We calculated the volume per atom and density for 15 crystals of space group I-4m2 that contain arsenic, using PBE in the unnamed code, and collected the results in the table that follows. We didn't calculate the mean atomic mass. You can read it off the chemical formula.

```
crystal	volume per atom (Å³)	mean atomic mass (u)	density (g/cm³)
BAs	13.9	43	5.12
GaB2As3	16.8	53	5.21
Ga3AsP2	21.8	58	4.40
Al2GaAs3	23.6	58	4.09
Ga5As2P3	22.0	59	4.47
Al3Ga2As5	23.6	60	4.20
Ga3B2As5	19.4	61	5.18
Ga3As2P	22.7	65	4.75
Al2InAs3	25.4	66	4.30
Al3In2As5	25.7	69	4.42
Ga2InAs3	25.6	80	5.18
Ga3SbAs2	25.7	80	5.17
AlIn2As3	27.4	80	4.87
Ga5Sb2As3	26.1	82	5.19
InAs	29.6	95	5.33
```

InAs comes out with the largest volume per atom in the table, 29.6 Å³, while BAs has the smallest, 13.9 Å³. There is a tendency here: where the volume per atom is larger, the mean atomic mass is usually higher too. An exception is Al2GaAs3: its volume per atom is larger than that of Ga3B2As5 (23.6 Å³ against 19.4 Å³), yet its mean atomic mass is lower (58 u against 61 u). The mean volume per atom is 16.7 Å³ for the 3 crystals that contain boron and 24.9 Å³ for all the rest.